Crystals of space group Cmmm that contain oxygen and their computed formation energy, mean nearest-neighbour distance and density

We computed formation energy, mean nearest-neighbour distance and density with SevenNet-l3i5+D3(BJ) in SevenNet 0.13.0 for 12 crystals of space group Cmmm that contain oxygen, and the table gives the results.

\begin{tabular}{lrrr}
\hline
crystal & formation energy (eV/atom) & mean nearest-neighbour distance (Å) & density (g/cm³) \\
\hline
SiGeSn2O8 & -1.8987 & 1.8690 & 6.160 \\
SnSiO4 & -2.1176 & 1.8376 & 5.849 \\
TiGeO4 & -2.3855 & 1.9169 & 5.081 \\
HfTi2Pb3O9 & -2.4336 & 2.1042 & 8.892 \\
ZrGeO4 & -2.4578 & 1.9510 & 5.547 \\
Mg3ZnO4 & -2.4716 & 2.1034 & 4.423 \\
HfGeO4 & -2.5941 & 1.9447 & 7.879 \\
ZrSi3O8 & -2.7046 & 1.8206 & 4.583 \\
ZrTiO4 & -3.1558 & 1.9991 & 4.752 \\
HfTiO4 & -3.2877 & 1.9937 & 6.966 \\
BaSrZr2O6 & -3.3031 & 2.2371 & 5.682 \\
ZrHfO4 & -3.4587 & 2.0938 & 7.184 \\
\hline
\end{tabular}

Sorting the table by density does not bring the mean nearest-neighbour distance into any clear order. In the series TiGeO4 5.081 g/cm³, ZrGeO4 5.547 g/cm³, HfGeO4 7.879 g/cm³, only one element changes, moving down its group, and the density rises at every step.